**Computed work function and mean nearest-neighbour distance for films with (100) faces**

Here are the calculated work function and mean nearest-neighbour distance of 17 films with (100) faces. Method: PBE, run in the unnamed code.

```
crystal          crystal structure                     film  work function (eV)  mean nearest-neighbour distance (Å)
SrNb2PbO6(100)               I-42m                   11.5 Å                3.09                               2.0873
YScPb(100)                  I4/mmm                    6.7 Å                3.49                               3.1396
AlIn2SbP2(100)                I4mm                    3.7 Å                3.67                               2.4567
NbMo5(100)                    P2/m                    5.5 Å                3.91                               2.5321
TaMo(100)                     Cmmm                    6.5 Å                3.91                               2.6505
Fe3C(100)                     Pnma                   12.5 Å                4.14                               1.9656
TiAl2(100)                    Cmmm                    9.8 Å                4.19                               2.7487
TiFeB2(100)                 Pmn2_1                    7.5 Å                4.22                               1.9740
InSb(100)                    I-4m2                   11.9 Å                4.35                               3.0791
Ru4Si2GeSn(100)                  –  10 Å, Sn at the surface                4.35                               2.4591
Au9HgSn2(100)                   C2                    8.7 Å                4.47                               2.8040
W3Si4Ge2(100)                 C2/m                    8.0 Å                4.53                               2.5929
NbMnGe4(100)                  C2/m                    4.2 Å                4.55                               2.6471
TiVCo2Si2(100)              Pmn2_1                    3.6 Å                4.57                               2.3017
CoNiSiGe(100)                 P2_1                    4.6 Å                4.69                               2.2849
Ir5Se2O8(100)                    –  11 Å, Se at the surface                4.94                               2.0224
La2NiS4(100)                I4/mmm                   11.7 Å                5.07                               2.5424
```

Sorted by work function, the crystals show no clear pattern in mean nearest-neighbour distance.